# Poisson's ratio, Debye temperature, formation energy and elastic constant C11 for a set of crystals of space group R3 that contain oxygen

For 8 crystals of space group R3 that contain oxygen, the Poisson's ratio, Debye temperature, formation energy and elastic constant C11 were calculated with SevenNet-l3i5, using SevenNet 0.13.0. The values are collected below.

```
crystal     Poisson's ratio  elastic Debye temperature (K)  formation energy (eV/atom)  C11 (GPa)
KLiTa2O6               0.30                         284.10                       −2.64     181.66
HfTiGaCuO6             0.39                         342.03                       −2.34     267.94
LaScTiAlO6             0.32                         525.93                       −3.14     278.93
ScGaIn2O6              0.33                         477.53                       −2.09     279.75
Sc2GaInO6              0.33                         529.75                       −2.57     284.67
Ti3AlO6                0.36                         583.19                       −2.89     304.35
Zn2GeSnO6              0.31                         528.68                       −1.50     315.96
Al3InO6                0.28                         715.13                       −2.60     380.77
```

The formation energy ranges from −3.14 eV/atom for LaScTiAlO6 up to −1.50 eV/atom for Zn2GeSnO6. In this table the elastic constant C11 and the formation energy show no clear relation.

With an elastic constant C11 of 278.93 GPa for LaScTiAlO6 and 279.75 GPa for ScGaIn2O6, the two are close in elastic constant C11. Their formation energies, −3.14 eV/atom and −2.09 eV/atom, are not. Split by whether they contain aluminium, the crystals give mean formation energies of −2.88 eV/atom (the 3 that do) and −2.23 eV/atom (the rest).